Crystals that contain magnesium: Poisson's ratio, Debye temperature and shear modulus

Below are the Poisson's ratio, Debye temperature and shear modulus of 11 crystals that contain magnesium, each calculated with SevenNet-l3i5 using SevenNet 0.13.0. Whether each crystal here can actually be made is beyond what these calculations show. Some exist only on paper.

<table>
<tr><th>crystal</th><th>structure</th><th>Poisson's ratio</th><th>elastic Debye temperature (K)</th><th>shear modulus (GPa)</th></tr>
<tr><td>NaMgF3</td><td>cubic perovskite</td><td>0.2443</td><td>548</td><td>41.29</td></tr>
<tr><td>MgSc2ZnAl2O8</td><td>Imm2</td><td>0.2922</td><td>667</td><td>77.71</td></tr>
<tr><td>Mg6WTeO12</td><td>R-3</td><td>0.2954</td><td>518</td><td>58.08</td></tr>
<tr><td>Mg2AlGa3O8</td><td>R-3m</td><td>0.3023</td><td>611</td><td>75.41</td></tr>
<tr><td>MgGa2O4</td><td>spinel</td><td>0.3091</td><td>565</td><td>70.40</td></tr>
<tr><td>Mg3Zn4CdO8</td><td>R-3m</td><td>0.3452</td><td>475</td><td>55.07</td></tr>
<tr><td>Mg3CdNi2Te6</td><td>Pm</td><td>0.3575</td><td>167</td><td>11.75</td></tr>
<tr><td>Mg2ZnCdSe4</td><td>C2/m</td><td>0.3820</td><td>216</td><td>16.76</td></tr>
<tr><td>MgZnRh4O8</td><td>F-43m</td><td>0.4064</td><td>339</td><td>33.24</td></tr>
<tr><td>Mg5ZnAl2</td><td>Amm2</td><td>0.4090</td><td>232</td><td>8.71</td></tr>
<tr><td>Mg3PbTe2Se2</td><td>Pm</td><td>0.4111</td><td>121</td><td>5.76</td></tr>
</table>

- Mg3PbTe2Se2 has the highest Poisson's ratio here (0.4111), while NaMgF3 has the lowest (0.2443).
- On the whole, a higher Poisson's ratio mostly comes with a lower Debye temperature here.
- Compare Mg2AlGa3O8 with NaMgF3: Mg2AlGa3O8 has the higher Poisson's ratio (0.3023 versus 0.2443), but a Debye temperature (611 K) that is higher than that of NaMgF3 (548 K).